Crystals of two elements: calculated effective electron mass and minimum direct gap

For 11 crystals of two elements, the table shows the effective electron mass and minimum direct gap. These were obtained from GLLB-SC calculations in GPAW. These calculations start from structures relaxed with r2SCAN+D3(BJ).

```
crystal           electron mass (mₑ)  minimum direct gap (eV)
InSe (P-6m2)                   0.116                     1.01
GaSe (P6_3mc)                  0.144                     1.74
GaSe (R3m)                     0.145                     1.75
Se5S (P1)                      0.291                     1.99
ZrS2 (CdI2 type)               0.724                     2.68
HfS2 (CdI2 type)               0.658                     2.94
SbI3 (P6_3)                    0.501                     2.99
PI3 (P6_3)                     1.209                     3.31
BiBr3 (C2/m)                   0.731                     4.47
Bi2O3 (Fd-3m)                  0.619                     5.19
MgI2 (CdI2 type)               0.487                     6.32
```

- As a tendency, the effective electron mass is larger in crystals whose minimum direct gap is larger. This does not hold for every pair.
- MgI2 does not fit the pattern when set beside ZrS2. Its minimum direct gap is larger (6.32 eV against 2.68 eV). Its effective electron mass is smaller (0.487 mₑ against 0.724 mₑ).
- The effective electron mass ranges from 0.116 mₑ for InSe to 1.209 mₑ for PI3.